**Results for crystals that contain selenium: mean nearest-neighbour distance and band gap**

Here are 14 crystals that contain selenium with their mean nearest-neighbour distance and band gap, calculated with r2SCAN using VASP.

```json
[
  {"crystal": "Ca3SnSe4", "structure": "Pmmm", "mean nearest-neighbour distance (Å)": 2.9780, "band gap (eV)": 1.373},
  {"crystal": "AlCuSe2", "structure": "P6_3/mmc", "mean nearest-neighbour distance (Å)": 2.3281, "band gap (eV)": 1.302},
  {"crystal": "Zn3Cd5Se4S4", "structure": "Cm", "mean nearest-neighbour distance (Å)": 2.4914, "band gap (eV)": 1.230},
  {"crystal": "LiAsSe2", "structure": "R3m", "mean nearest-neighbour distance (Å)": 2.7233, "band gap (eV)": 0.797},
  {"crystal": "Pb5Se3S2", "structure": "R-3m", "mean nearest-neighbour distance (Å)": 3.0314, "band gap (eV)": 0.639},
  {"crystal": "GeSnSe2", "structure": "Cm", "mean nearest-neighbour distance (Å)": 2.6837, "band gap (eV)": 0.369},
  {"crystal": "GaInSe2", "structure": "I222", "mean nearest-neighbour distance (Å)": 2.6700, "band gap (eV)": 0.225},
  {"crystal": "Hg5PbSe3S3", "structure": "Cm", "mean nearest-neighbour distance (Å)": 2.6103, "band gap (eV)": 0.186},
  {"crystal": "CuAgHgSiSe4", "structure": "I-4", "mean nearest-neighbour distance (Å)": 2.4075, "band gap (eV)": 0.164},
  {"crystal": "SiSe2", "structure": "Pa-3", "mean nearest-neighbour distance (Å)": 2.5210, "band gap (eV)": 0.000},
  {"crystal": "VCu3Se4", "structure": "I-43m", "mean nearest-neighbour distance (Å)": 2.4579, "band gap (eV)": 0.000},
  {"crystal": "ZnHg3Se4", "structure": "Amm2", "mean nearest-neighbour distance (Å)": 2.5715, "band gap (eV)": 0.000},
  {"crystal": "Hg5SeS4", "structure": "Imm2", "mean nearest-neighbour distance (Å)": 2.5754, "band gap (eV)": 0.000},
  {"crystal": "Ba2MgWSe6", "structure": "Fm-3m", "mean nearest-neighbour distance (Å)": 2.7356, "band gap (eV)": 0.000}
]
```

Although LiAsSe2 and Ba2MgWSe6 are nearly matched in mean nearest-neighbour distance (2.7233 Å and 2.7356 Å), their band gap is quite different, 0.797 eV for LiAsSe2 and 0.000 eV for Ba2MgWSe6. No clear link shows up between the mean nearest-neighbour distance and the band gap in this set.